The table below lists the mean nearest-neighbour distance and surface energy of 10 films with (100) faces. All values were calculated with SevenNet-l3i5 in SevenNet.

```json
[
  {"crystal": "ZrO2(100)", "crystal structure": "P4_2/mnm", "film": "7.4 Å", "mean nearest-neighbour distance (Å)": 2.0385, "surface energy (J/m²)": 1.10},
  {"crystal": "PdIrGe(100)", "crystal structure": "P4/nmm", "film": "7.7 Å", "mean nearest-neighbour distance (Å)": 2.5124, "surface energy (J/m²)": 1.24},
  {"crystal": "Al4CoNiRu2(100)", "crystal structure": "I4/mmm", "film": "8.3 Å", "mean nearest-neighbour distance (Å)": 2.4760, "surface energy (J/m²)": 1.91},
  {"crystal": "SrAuSi3(100)", "crystal structure": "I4mm", "film": "6.7 Å", "mean nearest-neighbour distance (Å)": 2.6200, "surface energy (J/m²)": 0.51},
  {"crystal": "KZn2Ga2(100)", "crystal structure": "P4/nmm", "film": "8.9 Å", "mean nearest-neighbour distance (Å)": 2.7706, "surface energy (J/m²)": 0.35},
  {"crystal": "TiGa3(100)", "crystal structure": "I4/mmm", "film": "3.7 Å", "mean nearest-neighbour distance (Å)": 2.7429, "surface energy (J/m²)": 1.20},
  {"crystal": "BaNiCuAs2(100)", "crystal structure": "I-4m2", "film": "8.4 Å", "mean nearest-neighbour distance (Å)": 2.5283, "surface energy (J/m²)": 0.43},
  {"crystal": "ThOsSi3(100)", "crystal structure": "I4mm", "film": "6.3 Å", "mean nearest-neighbour distance (Å)": 2.5170, "surface energy (J/m²)": 1.26},
  {"crystal": "GaIn2As3(100)", "crystal structure": "Imm2", "film": "4.2 Å", "mean nearest-neighbour distance (Å)": 2.5193, "surface energy (J/m²)": 0.39},
  {"crystal": "MgSiN2(100)", "crystal structure": "Pna2_1", "film": "5.3 Å", "mean nearest-neighbour distance (Å)": 1.7578, "surface energy (J/m²)": 1.78}
]
```

The values of the mean nearest-neighbour distance span the interval between 1.7578 Å, found for MgSiN2(100), and 2.7706 Å, found for KZn2Ga2(100). A larger mean nearest-neighbour distance is, for the most part, accompanied by a lower surface energy. One deviation concerns TiGa3(100) and GaIn2As3(100). The mean nearest-neighbour distance is larger for TiGa3(100), at 2.7429 Å against 2.5193 Å, but the surface energy of TiGa3(100), 1.20 J/m², is higher than that of GaIn2As3(100), 0.39 J/m². A further exception is found for ThOsSi3(100) and ZrO2(100): ThOsSi3(100) has the larger mean nearest-neighbour distance of the two (2.5170 Å against 2.0385 Å), yet its surface energy of 1.26 J/m² is higher than that of ZrO2(100) (1.10 J/m²). Although the mean nearest-neighbour distance of PdIrGe(100) (2.5124 Å) is close to that of Al4CoNiRu2(100) (2.4760 Å), the two crystals differ markedly in surface energy: 1.24 J/m² against 1.91 J/m².